## Crystals that contain phosphorus and their calculated estimated Vickers hardness and elastic constant C13

The table lists the estimated Vickers hardness and elastic constant C13 of 13 crystals that contain phosphorus, calculated with PBEsol in VASP.

\begin{tabular}{lrrr}
\hline
crystal & structure & estimated Vickers hardness (GPa) & C13 (GPa) \\
\hline
In4AsP3 & I-42m & 5 & 50 \\
InP & wurtzite & 5 & 37 \\
Ga2In3As2P3 & R3m & 5 & 36 \\
Ga5Sb2As2P & R3m & 5 & 31 \\
Al7Sb2As2P3 & R3m & 6 & 38 \\
GaInP2 & P-4m2 & 6 & 56 \\
Al5As3P2 & I-4m2 & 6 & 59 \\
Ga2InP3 & P3m1 & 7 & 40 \\
AlGa4InP6 & R3 & 7 & 38 \\
GaAlP2 & I-42d & 7 & 63 \\
Ga4AsP3 & I-42m & 8 & 57 \\
Ga2InB2P5 & I-4m2 & 10 & 69 \\
AlBP2 & P-4m2 & 11 & 74 \\
\hline
\end{tabular}

The highest elastic constant C13 in the table belongs to AlBP2 (74 GPa). The lowest belongs to Ga5Sb2As2P (31 GPa). As a rule, though not without exception, the crystals with a higher elastic constant C13 also show a higher estimated Vickers hardness. The tendency does not hold for GaInP2 compared with AlGa4InP6. Although the elastic constant C13 of GaInP2 is higher, 56 GPa as opposed to 38 GPa, its estimated Vickers hardness of 6 GPa is lower than the 7 GPa of AlGa4InP6. The comparison of Al5As3P2 with Ga2InP3 yields a further exception. Of the two, Al5As3P2 has the higher elastic constant C13, 59 GPa as opposed to 40 GPa. Its estimated Vickers hardness, however, is lower: 6 GPa for Al5As3P2 against 7 GPa for Ga2InP3.